This table gives calculated volume per atom and density for 16 crystals of three elements. The method is r2SCAN, and the program is VASP. No calculation enters the mean atomic mass, which is fixed by the formula of each crystal.

```
crystal      structure  volume per atom (Å³)  mean atomic mass (u)  density (g/cm³)
ScAl3N4           P3m1                11.366                  22.7             3.32
MgZnO2           P-6m2                11.158                  30.4             4.53
KBrO3           P2_1/m                18.227                  33.4             3.04
Al7CoCu4          Cmm2                13.760                  41.8             5.05
FeRuSi4         P4/mmm                13.319                  44.9             5.59
Ga2InN3           Imm2                12.704                  49.4             6.45
Mo2AlC        P6_3/mmc                13.227                  57.7             7.25
Nb6CN2           P-3m1                13.814                  66.4             7.98
NaTaAs2           R-3m                21.027                  88.4             6.98
TaNbSe8           P422                22.907                  90.6             6.56
GaIn5As6            Cm                27.520                  91.1             5.50
Pd8SiGe3         P-6m2                14.835                  91.4            10.24
Cu5AuSn2          Amm2                15.046                  94.0            10.38
CaAuGe           P-62m                20.894                 103.2             8.20
LiAuSb    half-Heusler                21.542                 108.6             8.37
SnPb3Te4           R3m                34.616                 156.3             7.50
```

SnPb3Te4 has the largest volume per atom in the table, 34.616 Å³, and MgZnO2 has the smallest, at 11.158 Å³. There is a tendency for the volume per atom to be larger in crystals whose mean atomic mass is higher. Compare Mo2AlC with KBrO3: a higher mean atomic mass for Mo2AlC (57.7 u against 33.4 u) comes with a smaller volume per atom (13.227 Å³ against 18.227 Å³). For the volume per atom, the mean is 12.628 Å³ over the 3 crystals that contain nitrogen and 19.083 Å³ over all others.